### Crystals of four elements compared by density, volume per atom and effective electron mass

For 16 crystals of four elements, density, volume per atom and effective electron mass were calculated with LDA in GPAW 26.7.0 and are tabulated below.

```
crystal	structure	density (g/cm³)	volume per atom (Å³)	electron mass (mₑ)
KNaH4N2	Pm	1.84	10.6	0.40
Li4GeS2O2	Cmcm	2.68	13.5	0.70
KNa2CuO2	I4mm	3.15	15.9	0.73
Li2CdSnS4	I-42m	3.62	21.4	0.23
AlGaAsP	Pmm2	3.97	21.2	0.31
Mg2TiSnO6	Pmm2	4.13	12.5	0.45
Al3CuAs2Se2	P-4m2	4.36	21.6	0.13
AlGa2InAs4	P-4m2	5.13	23.5	0.03
Mg3Cd4HgSe8	Pm	5.31	26.5	0.09
Sr2ZrTiO6	P4/mmm	5.41	12.6	0.56
YInAg2Se4	I-4	5.61	27.2	0.18
BaAgSF	P4/nmm	6.30	19.5	0.34
Ba2ZrTiO6	P4/mmm	6.40	13.2	0.56
BaCuTeF	P4/nmm	6.76	21.3	0.32
Ba2ZrHfO6	Fm-3m	7.52	14.1	0.45
ScAlBi2O6	R3	8.20	11.9	0.56
```

KNa2CuO2 has the largest effective electron mass (0.73 mₑ), AlGa2InAs4 the smallest (0.03 mₑ). Crystals with a larger effective electron mass mostly have a smaller volume per atom. Counter to this, the volume per atom of KNa2CuO2 (15.9 Å³) is larger than that of KNaH4N2 (10.6 Å³), although KNa2CuO2 has the larger effective electron mass (0.73 mₑ against 0.40 mₑ). A mean effective electron mass of 0.57 mₑ holds for the 7 crystals that contain oxygen, compared with 0.23 mₑ for the others.